# Worked example with point defects in crystals that contain oxygen: maximum shift of a host atom, gap between filled and empty levels and outward shift of the neighbours

Here we look at 10 point defects in crystals that contain oxygen. For each one, the table gives the maximum shift of a host atom, gap between filled and empty levels and outward shift of the neighbours as calculated with PBE using the unnamed plane-wave code.

```
crystal    crystal structure                                                                 defect  max. shift of a host atom (Å)  gap between filled and empty levels (eV)  mean outward shift of neighbours (Å)
TiO2                   Fd-3m                                            O vacancy, cell of 23 atoms                          0.149                                      0.60                                  -0.1
Mg2TiO4               spinel                                    Mg-on-Ti antisite, cell of 28 atoms                          0.147                                      0.05                                   0.1
NbAlO4                  C2/m                              O vacancy (site 1 of 4), cell of 35 atoms                          0.146                                      1.22                                   0.0
Sc2GaInO6                 R3                                    Ga-on-In antisite, cell of 40 atoms                          0.192                                      3.05                                  -0.1
YTaPb2O6                Amm2                                           Pb vacancy, cell of 29 atoms                          0.689                                      0.63                                   0.4
ScGaO3                    Cm                             Ga vacancy (6-fold site), cell of 29 atoms                          0.682                                      0.00                                   0.4
SiO2                      C2                              O vacancy (site 2 of 8), cell of 23 atoms                          0.351                                      4.86                                  -0.2
HfTi3O8                 Immm                      Hf-on-Ti antisite (site 2 of 2), cell of 36 atoms                          0.121                                      2.06                                   0.1
LaCuO2                  R-3m  O vacancy, −1.5% biaxial strain in the (0001) plane, cell of 27 atoms                          0.284                                      1.55                                  -0.3
BaSrIn2O5                 Cc                                    Ba-on-Sr antisite, cell of 36 atoms                          0.202                                      1.05                                   0.1
```

A quick scan shows that the maximum shift of a host atom ranges from 0.121 Å for the Hf-on-Ti antisite in HfTi3O8 up to 0.689 Å for the Pb vacancy in YTaPb2O6. Comparing maximum shift of a host atom and outward shift of the neighbours in this table, no clear relation between the two appears.